**Computed formation energy and density of crystals that contain cadmium**

We calculated the formation energy and density of 9 crystals that contain cadmium with PET-OMAD-S, using UPET, and the results are collected in the table.

```
crystal          formation energy (eV/atom)  density (g/cm³)
Sc2CdS4 (I-42d)                      −1.522             3.86
Zn5CdSe3S3 (Cm)                      −0.696             4.94
Zn3Cd3Te5S (Cm)                      −0.413             5.69
Al2CdPt (P-3m1)                      −0.405             7.30
Zn5CdTe6 (P31m)                      −0.394             5.75
ZnCd3HgTe5 (P1)                      −0.329             6.25
Ti2CdPb (Imma)                       −0.005             9.11
CdCu (P4mm)                           0.030             9.46
CdAuPb8 (C222)                        0.032            11.18
```

No crystal in the table exceeds CdAuPb8 in formation energy, which reaches 0.032 eV/atom there, and none falls below Sc2CdS4, at −1.522 eV/atom. If we compare the density with the formation energy, we find that the two rise together for the most part. One exception is Al2CdPt compared with Zn5CdTe6. Although the density of Al2CdPt is higher, at 7.30 g/cm³ against 5.75 g/cm³, its formation energy of −0.405 eV/atom is lower than the −0.394 eV/atom of Zn5CdTe6.